**Calculated minimum optical phonon frequency, mean nearest-neighbour distance and effective electron mass of crystals of space group I-4m2**

All minimum optical phonon frequency, mean nearest-neighbour distance and effective electron mass values for the 8 crystals of space group I-4m2 below were calculated in the unnamed code at the PBEsol level.

| crystal | min. optical phonon at Γ (cm⁻¹) | mean nearest-neighbour distance (Å) | electron mass (mₑ) |
|---|---|---|---|
| ZrHfGe2O8 | 102 | 1.812 | 0.5 |
| Li2ScInO4 | 130 | 2.123 | 0.4 |
| Si4SnC5 | 139 | 1.922 | 0.3 |
| HfSi4C5 | 95 | 1.923 | 0.3 |
| Sc2SeS2 | 34 | 2.499 | 0.3 |
| MgZn4S5 | 61 | 2.335 | 0.2 |
| Al2CuAsTe2 | 54 | 2.506 | 0.1 |
| Ga3In2N5 | 85 | 2.000 | 0.1 |

The mean nearest-neighbour distance and the minimum optical phonon frequency tend to move in opposite directions: where the mean nearest-neighbour distance is larger, the minimum optical phonon frequency is mostly lower. The tendency does not hold for every pair. Li2ScInO4 has the larger mean nearest-neighbour distance (2.123 Å against 1.923 Å for HfSi4C5), yet its minimum optical phonon frequency of 130 cm⁻¹ is higher than that of HfSi4C5, at 95 cm⁻¹. The minimum optical phonon frequency is highest for Si4SnC5, at 139 cm⁻¹, and lowest for Sc2SeS2, at 34 cm⁻¹.